We calculated mean nearest-neighbour distance, ionisation energy and surface energy for 15 films that contain oxygen. The method was PBEsol and the program was the unnamed code. The results are collected in the table below.

| crystal | crystal structure | film | mean nearest-neighbour distance (Å) | ionisation energy (eV) | surface energy (J/m²) |
|---|---|---|---|---|---|
| ZnGeO3(10-11) | R-3 | 8.2 Å | 1.82 | 7.2 | 1.427 |
| Ga2O3(010) | Pbcn | 7.5 Å | 1.90 | 6.6 | 1.592 |
| ZrTiO4(100) | Pmma | 9.7 Å | 1.94 | 6.5 | 0.856 |
| Ag2SeO4(001) | Fddd | 9.4 Å | 1.85 | 6.3 | 0.354 |
| CoAs2O6(11-20) | P-31m | 9.6 Å | 1.82 | 6.2 | 1.169 |
| TiO2(110) | I4_1/amd | 4.0 Å | 1.82 | 6.0 | 1.587 |
| Al2In2S5O(100) | C2 | 4.5 Å | 2.26 | 5.8 | 0.534 |
| ZnO(10-10) | wurtzite | 11.2 Å | 1.91 | 5.8 | 0.998 |
| ZnCdO2(11-20) | P3m1 | 8.4 Å | 1.98 | 5.8 | 0.749 |
| AlCuO2(10-10) | P6_3/mmc | 4.9 Å | 1.83 | 4.9 | 1.005 |
| SrNiO3(10-10) | P6_3mc | 4.6 Å | 1.99 | 3.8 | 0.667 |
| Ba2HfO4(001) | I4/mmm | 13.3 Å | 2.26 | 3.8 | 0.576 |
| Ba2Cu2O3(100) | C2/m | 12.9 Å | 1.97 | 3.4 | 0.520 |
| Sr3SiO(100) | Pnma | 3.5 Å | 2.55 | 2.5 | 0.717 |
| Gd2SeO2(10-11) | P-3m1 | 12.0 Å | 2.34 | 1.9 | 1.491 |

The highest ionisation energy in this set belongs to ZnGeO3(10-11), and the lowest ionisation energy belongs to Gd2SeO2(10-11). Their values are 7.2 eV and 1.9 eV. On the whole, a higher ionisation energy goes with a smaller mean nearest-neighbour distance in this table. A few crystals may not follow this.

Not every pair fits. Compare Ga2O3(010) (ionisation energy 6.6 eV, mean nearest-neighbour distance 1.90 Å) with TiO2(110) (ionisation energy 6.0 eV, mean nearest-neighbour distance 1.82 Å). The ionisation energy is higher for Ga2O3(010), and yet the mean nearest-neighbour distance is larger. The 3 crystals that contain zinc have a mean ionisation energy of 6.3 eV. For the rest, the mean is 4.8 eV.